Calculated here with MACE-MPA-0 in MACE: Debye temperature and elastic constant C11 of 13 crystals of space group R-3m, one row per crystal. Unlike the other columns, the mean atomic mass was not obtained from the calculations. It follows from the formula.

```
crystal    elastic Debye temperature (K)  mean atomic mass (u)  C11 (GPa)
ZrVN2                                582                  42.5     343.77
TaNbGe2                              306                 104.8     222.17
Al4InN5                              845                  29.3     447.83
ScInN2                               550                  46.9     334.77
TaNbCo4                              376                  84.9     343.66
Zr5C2N3                              699                  52.2     478.77
Sc5Ga2N7                             732                  33.0     398.07
Hf3Ge3N8                             521                  61.8     391.25
LaCdPO                               314                  74.6     141.24
Ga2Fe3Mo3                            340                  74.4     283.58
Hf5Si4N                              287                 101.9     180.90
Ag2ICl                               111                  94.5      46.97
Mg4Zn3O7                             626                  29.0     290.65
```

As a rule, though with exceptions, the elastic constant C11 is higher in crystals whose Debye temperature is higher. An exception is Mg4Zn3O7 against Hf3Ge3N8. Its Debye temperature is higher (626 K against 521 K), yet its elastic constant C11 is lower (290.65 GPa against 391.25 GPa).